Here you find 17 films that contain tin, each with its mean nearest-neighbour distance, surface energy and ionisation energy. These numbers come from PBEsol calculations run in VASP 6.6.1.

```
crystal            crystal structure    film  mean nearest-neighbour distance (Å)  surface energy (J/m²)  ionisation energy (eV)
Cs2SnCl6(110)                  Fm-3m  14.6 Å                                 2.70                   0.10                     7.2
MgSnO3(001)                     C2/m   6.0 Å                                 1.98                   0.90                     6.9
SnO2(001)                   P4_2/mnm   4.8 Å                                 1.97                   2.15                     6.2
Sr2HfSnO6(100)                  I4/m   8.5 Å                                 2.10                   1.31                     6.0
SnSO(001)                      P2_13   5.7 Å                                 2.17                   0.38                     6.0
SnPbOF2(100)                    Pmmn  11.9 Å                                 2.24                   0.29                     5.9
Sn2SeS(100)                   Pmn2_1   6.2 Å                                 2.56                   0.46                     4.9
Sn4Pb2Te3Se3(110)               P2/m   7.6 Å                                 2.83                   0.38                     4.9
Sn2TeSe(11-20)                  R-3m   4.3 Å                                 2.79                   0.25                     4.8
GeSnTeSe(11-20)                  R3m   8.4 Å                                 2.68                   0.32                     4.7
SnPb4Se5(110)                 I4/mmm  12.1 Å                                 2.86                   0.24                     4.3
BaSn2PbS4(010)                  C2/m   8.4 Å                                 2.68                   0.30                     4.0
Sn2Pb3Te3Se2(010)               Imm2   6.3 Å                                 2.88                   0.17                     4.0
Sn4PbSe5(110)                 I4/mmm   6.0 Å                                 2.74                   0.15                     4.0
SnTe(001)                  rock salt   6.3 Å                                 2.90                   0.19                     3.9
BaSnS2(010)                   P2_1/c  12.0 Å                                 2.68                   0.24                     3.8
SrCaSn(010)                     Pnma  10.3 Å                                 3.17                   0.74                     3.0
```

Cs2SnCl6(110) has the highest ionisation energy of all entries (7.2 eV), while SrCaSn(010) has the lowest (3.0 eV). The ionisation energy and the mean nearest-neighbour distance tend to move in opposite directions: where the ionisation energy is higher, the mean nearest-neighbour distance is usually smaller.

Cs2SnCl6(110) and SnPbOF2(100) go against this tendency. With an ionisation energy of 7.2 eV, Cs2SnCl6(110) is above SnPbOF2(100) (5.9 eV), while the mean nearest-neighbour distance of Cs2SnCl6(110), 2.70 Å, is larger than that of SnPbOF2(100), 2.24 Å. The 5 crystals that contain oxygen have a mean ionisation energy of 6.2 eV, while the others average 4.5 eV.